For 12 films that contain cobalt, density of states near the Fermi level and work function were calculated with RPBE in SIESTA 5.4.2 and are tabulated below. Prior to these runs, each structure was relaxed with PBEsol.

```
crystal,crystal structure,film,DOS within 0.2 eV of the Fermi level (states/eV per atom),work function (eV)
CoNiPd(11-20),P3m1,3.9 Å,1.359,4.15
CoIr(001),C2/m,4.3 Å,1.339,4.71
CoNiCu(11-20),P3m1,6.2 Å,1.083,4.03
FeCo(010),Cmmm,16.0 Å,0.830,4.53
CoCuSn2(10-10),P-3m1,10.3 Å,0.744,3.94
CoRuSi2(110),P4/mmm,4.1 Å,0.733,4.71
CoCu5(001),P2/m,12.4 Å,0.694,4.68
CoNiSi2(010),Pmn2_1,10.3 Å,0.688,4.66
CoW2B2(100),Immm,7.9 Å,0.628,4.32
Al2CoIr(110),Heusler,8.3 Å,0.617,4.68
CoSi2(110),fluorite,9.4 Å,0.558,4.62
CoNi2Si6(001),Immm,11.3 Å,0.219,4.64
```

Sorting by the density of states near the Fermi level gives no clear trend in the work function. Mean density of states near the Fermi level: 0.549 states/eV per atom for the 4 crystals that contain silicon, 0.912 states/eV per atom for the others.